### The surface energy, mean nearest-neighbour distance and band gap of films that contain aluminium

For 8 films that contain aluminium, the table shows the surface energy, mean nearest-neighbour distance and band gap. These were obtained from PBEsol calculations in VASP.

| crystal | crystal structure | film | surface energy (J/m²) | mean nearest-neighbour distance (Å) | band gap (eV) |
|---|---|---|---|---|---|
| Sc2AlIn2N5(010) | Imm2 | 4.5 Å | 0.962 | 2.16 | 0.994 |
| AlAu2(001) | I4/mmm | 17.4 Å | 1.489 | 2.72 | 0.000 |
| Al5CoNi4(110) | P4/mmm | 6.0 Å | 1.919 | 2.42 | 0.000 |
| AlAg(11-20) | R-3m | 10.2 Å | 1.038 | 2.72 | 0.000 |
| Al2CuAg(110) | P4mm | 5.9 Å | 1.208 | 2.63 | 0.000 |
| AlAgS2(110) | I-42d | 6.0 Å | 0.522 | 2.27 | 1.822 |
| Al3CoNiCu(010) | Amm2 | 4.1 Å | 1.754 | 2.46 | 0.000 |
| Al3Ga2Sb4As(11-20) | R3m | 8.6 Å | 0.586 | 2.59 | 0.656 |

As a tendency, the band gap is smaller in crystals whose mean nearest-neighbour distance is larger. This does not hold for every pair. The tendency fails for Al3Ga2Sb4As(11-20) and Al5CoNi4(110). Of the two, Al3Ga2Sb4As(11-20) has the larger mean nearest-neighbour distance, with 2.59 Å against 2.42 Å. But the band gap of Al3Ga2Sb4As(11-20) is larger: 0.656 eV against 0.000 eV.